In this exercise we look at 10 crystals that contain sulfur. Their static permittivity, elastic constant C12, refractive index and longitudinal speed of sound were calculated with PBEsol, using VASP, and are listed in the table.

\begin{tabular}{lrrrrr}
\hline
crystal & structure & static relative permittivity & C12 (GPa) & long-wavelength refractive index & longitudinal speed of sound (km/s) \\
\hline
Na2SnAs2S6 & P-3 & 15.1 & 30.56 & 2.7 & 4.06 \\
Mg3TeSeS & P3m1 & 7.6 & 34.78 & 2.2 & 4.51 \\
Mg3Se2S & I-4m2 & 7.1 & 30.43 & 2.1 & 4.98 \\
Mg3Se2S & P3m1 & 7.1 & 39.93 & 2.1 & 4.98 \\
ScBS3 & R-3c & 18.3 & 68.75 & 2.8 & 6.73 \\
Na3TaS4 & P-43m & 3.2 & 2.37 & 1.5 & 2.72 \\
Mg4TeS3 & P3m1 & 7.5 & 42.46 & 2.2 & 5.12 \\
Al2CS & I-42d & 10.7 & 85.49 & 2.6 & 8.77 \\
Mg3Zn2CdS6 & P3m1 & 8.0 & 52.72 & 2.3 & 5.34 \\
K4SnS4 & P-43m & 9.1 & 11.32 & 1.9 & 3.54 \\
\hline
\end{tabular}

At the top of the range of elastic constant C12 is Al2CS with 85.49 GPa. At the bottom is Na3TaS4 with 2.37 GPa. On the whole, the elastic constant C12 is higher where the longitudinal speed of sound is higher. Compare Mg3Se2S (I-4m2) with Mg3TeSeS. The longitudinal speed of sound of Mg3Se2S (I-4m2) is higher (4.98 km/s against 4.51 km/s), while its elastic constant C12 is lower (30.43 GPa against 34.78 GPa).